**Computed mean nearest-neighbour distance and surface energy, films that contain nickel**

The table lists the mean nearest-neighbour distance and surface energy of 17 films that contain nickel, calculated with PET-MAD-S 1.6 in UPET 0.3.1.

| crystal | crystal structure | film | mean nearest-neighbour distance (Å) | surface energy (J/m²) |
|---|---|---|---|---|
| NiCuAgSn(110) | F-43m | 8.9 Å | 2.614 | 0.9 |
| Ni2AgSn(110) | Heusler | 6.5 Å | 2.600 | 1.2 |
| NiSb(10-10) | NiAs type | 13.6 Å | 2.539 | 0.9 |
| HfGaNi(10-10) | P-62m | 11.8 Å | 2.526 | 2.4 |
| Sc2Ni2Sn(100) | P4/mbm | 3.5 Å | 2.485 | 1.7 |
| VNi2(001) | Immm | 11.3 Å | 2.478 | 2.8 |
| Sc2InNi2(100) | P4/mbm | 3.5 Å | 2.467 | 1.6 |
| Al2NiCu(110) | P4/mmm | 8.3 Å | 2.460 | 1.4 |
| AlNi(110) | CsCl type | 12.3 Å | 2.444 | 1.6 |
| NiPtGe2(100) | Pmn2_1 | 3.6 Å | 2.424 | 1.0 |
| CoNiRuGe6(11-20) | P3m1 | 8.1 Å | 2.389 | 1.0 |
| NiRhAs(100) | P4/nmm | 3.6 Å | 2.374 | 1.5 |
| YNi2Si2(100) | I4/mmm | 3.9 Å | 2.341 | 1.8 |
| TlNi2S2(101) | I4/mmm | 3.6 Å | 2.321 | 0.4 |
| NiSi2(111) | fluorite | 12.4 Å | 2.311 | 1.3 |
| NiSi(001) | P2_13 | 4.5 Å | 2.286 | 1.1 |
| LiNiIO6(11-20) | P312 | 5.0 Å | 1.815 | 1.4 |

Of these, VNi2(001) has the highest surface energy (2.8 J/m²) and TlNi2S2(101) the lowest surface energy (0.4 J/m²). No clear link between mean nearest-neighbour distance and surface energy appears in these data. The mean nearest-neighbour distance of Sc2Ni2Sn(100), 2.485 Å, is close to that of VNi2(001), 2.478 Å. The surface energy is not: 1.7 J/m² for Sc2Ni2Sn(100), 2.8 J/m² for VNi2(001).